Below are the lattice thermal conductivity at 300 K and mean nearest-neighbour distance of 8 crystals of three elements. All values come from PET-MAD-S 1.6+D3(BJ) calculations run in UPET 0.3.1.

| crystal | structure | lattice thermal conductivity at 300 K (W/(m K)) | mean nearest-neighbour distance (Å) |
|---|---|---|---|
| GeSiC2 | P-4m2 | 220.9 | 1.9108 |
| AsTeI | P3m1 | 4.2 | 2.8773 |
| AlGa4As5 | R3m | 31.8 | 2.4419 |
| AlGa4Sb5 | R3m | 38.3 | 2.6440 |
| KNbO3 | R3m | 8.9 | 2.0591 |
| AlGa4N5 | R3m | 134.2 | 1.9230 |
| AlGa4P5 | R3m | 56.2 | 2.3485 |
| NaLi2Sb | Heusler | 6.3 | 2.8981 |

Crystals with a larger mean nearest-neighbour distance tend to have a lower lattice thermal conductivity at 300 K, though not without exception. The tendency does not hold for AlGa4Sb5 and KNbO3. Although AlGa4Sb5 has a larger mean nearest-neighbour distance (2.6440 Å against 2.0591 Å), its lattice thermal conductivity at 300 K is higher (38.3 W/(m K) against 8.9 W/(m K)). The lattice thermal conductivity at 300 K ranges from 4.2 W/(m K) for AsTeI to 220.9 W/(m K) for GeSiC2.